This section reports calculated volume per atom and minimum direct gap for 7 crystals that contain titanium. All values were obtained with rev-vdW-DF2 as implemented in CP2K.

| crystal | volume per atom (Å³) | minimum direct gap (eV) |
|---|---|---|
| Zr2HfTiO8 (C222) | 13.618 | 2.91 |
| BaTiO3 (Amm2) | 13.301 | 2.68 |
| TiO2 (Pbcn) | 10.364 | 2.63 |
| TiGeO4 (I-4m2) | 11.351 | 2.56 |
| HfTiO4 (P-42_1m) | 11.414 | 2.34 |
| ZrTi3O8 (P-4m2) | 12.235 | 2.16 |
| Ti2Sn3S10 (C2/m) | 21.829 | 0.72 |

Sorting the crystals by minimum direct gap does not bring out any consistent trend in the volume per atom. No crystal in the table exceeds the volume per atom of Ti2Sn3S10, which is 21.829 Å³, and none falls below that of TiO2, which is 10.364 Å³.